The data set covers 7 crystals of the CsCl type. For each of them the formation energy and lattice parameter a were calculated in Quantum ESPRESSO 7.5 with PBEsol, and the results are listed in the table.

| crystal | formation energy (eV/atom) | a (Å) |
|---|---|---|
| YAs | −1.1130 | 3.5286 |
| MgPd | −0.7010 | 3.1385 |
| CoAg | 0.5675 | 3.0130 |
| TaAl | 0.0943 | 3.1938 |
| LiI | −1.1192 | 3.8093 |
| YP | −1.1552 | 3.4292 |
| FeSi | −0.6180 | 2.7304 |

In general, the lattice parameter a runs against the formation energy: where the formation energy is higher, the lattice parameter a is usually smaller. One departure from this trend is YAs: its formation energy of −1.1130 eV/atom is higher than that of YP (−1.1552 eV/atom), yet its lattice parameter a, 3.5286 Å, is larger than the 3.4292 Å of YP. Of all entries, CoAg has the highest formation energy, at 0.5675 eV/atom, while YP has the lowest formation energy, at −1.1552 eV/atom.